Point defects in crystals that contain tin with their computed maximum atomic spin moment, distance to the site's neighbours and change in volume per atom

For 11 point defects in crystals that contain tin, the table gives the maximum atomic spin moment, distance to the site's neighbours and change in volume per atom. These are calculated values, obtained with r2SCAN in the unnamed code.

\begin{tabular}{lrrrrr}
\hline
crystal & crystal structure & defect & max. spin moment of an atom (μB) & mean distance to neighbours (Å) & change in volume (\%) \\
\hline
MgCdSn2O6 & R3 & Al-doped, cell of 40 atoms & 0.11 & 1.95 & -2.05 \\
MgSnO3 & R-3 & 12.5\% Al & 0.15 & 1.94 & -1.75 \\
BeAg2SnSe4 & I-4 & Bi-doped, cell of 32 atoms & 0.21 & 2.53 & 1.80 \\
SiGeSnN4 & P2\_1/m & 25\% B & 0.33 & 1.61 & -3.83 \\
SnO2 & rutile & 3.12\% As & 0.47 & 2.41 & 3.55 \\
Sn3N4 & P31c & C-doped, cell of 28 atoms & 0.55 & 2.11 & 0.68 \\
Sr2SnO4 & Cmce & V-doped, cell of 28 atoms & 0.85 & 1.95 & -2.51 \\
Cu2ZnSnSe4 & I-4 & Ni-doped, cell of 32 atoms & 0.89 & 2.38 & -0.06 \\
Cu2ZnSnS4 & I-42m & W-doped, cell of 40 atoms & 1.11 & 2.31 & -0.99 \\
SnS2 & Fd-3m & Mo-doped, cell of 48 atoms & 1.45 & 2.47 & -0.25 \\
CoCu2SnS4 & I-42m & Fe-doped, cell of 32 atoms & 3.20 & 2.30 & 0.41 \\
\hline
\end{tabular}

The largest change in volume per atom in the table belongs to SnO2 with 3.12% As, at 3.55 %. At the other end, SiGeSnN4 with 25% B has the smallest change in volume per atom, at -3.83 %. The distance to the site's neighbours mostly follows the change in volume per atom. Crystals whose change in volume per atom is larger generally show a larger distance to the site's neighbours. C-doped Sn3N4 runs against this trend. Its change in volume per atom is larger than that of Mo-doped SnS2 (0.68 % against -0.25 %), yet its distance to the site's neighbours is smaller (2.11 Å against 2.47 Å).